Change in volume per atom and distance to the site's neighbours for a set of point defects in crystals that contain carbon

Below, 9 point defects in crystals that contain carbon are listed together with their change in volume per atom and distance to the site's neighbours. All values were obtained from calculations with PET-MAD-S 1.6 in UPET 0.3.1.

| crystal | crystal structure | defect | change in volume (%) | mean distance to neighbours (Å) |
|---|---|---|---|---|
| SnGeSiC | R3m | B-doped, cell of 28 atoms | -2.886 | 1.5871 |
| HfC | rock salt | P-doped, cell of 32 atoms | 2.568 | 2.4701 |
| Si3Ge2SnC2 | Pmm2 | P-doped, +3% biaxial strain in the (001) plane, cell of 32 atoms | -0.418 | 2.3881 |
| WSi3C4 | P3m1 | 5.56% Al | 0.702 | 1.9766 |
| Si4Ge3Sn4C5 | Pm | B-doped, cell of 32 atoms | 0.991 | 2.1522 |
| TaNb3C4 | C2/m | 12.5% H | -1.372 | 2.2721 |
| Ti4NbAl2C3 | R3m | 25% V | -3.092 | 2.0427 |
| Hf2CN | P4/mmm | 25% S | 5.419 | 2.4431 |
| Ti3GeC2 | P6_3/mmc | 16.7% Sn | 1.468 | 2.9792 |

With 5.419 %, the change in volume per atom of Hf2CN with 25% S is the largest in the table. That of Ti4NbAl2C3 with 25% V, -3.092 %, is the smallest. Crystals with a larger distance to the site's neighbours tend to have a larger change in volume per atom as well. One departure is seen for P-doped Si3Ge2SnC2, whose distance to the site's neighbours of 2.3881 Å is larger than the 2.1522 Å of B-doped Si4Ge3Sn4C5, while its change in volume per atom of -0.418 % is smaller than the 0.991 % of B-doped Si4Ge3Sn4C5. A further exception is formed by TaNb3C4 with 12.5% H and WSi3C4 with 5.56% Al: TaNb3C4 with 12.5% H has the larger distance to the site's neighbours of the two (2.2721 Å against 1.9766 Å), yet its change in volume per atom is smaller than that of WSi3C4 with 5.56% Al (-1.372 % against 0.702 %).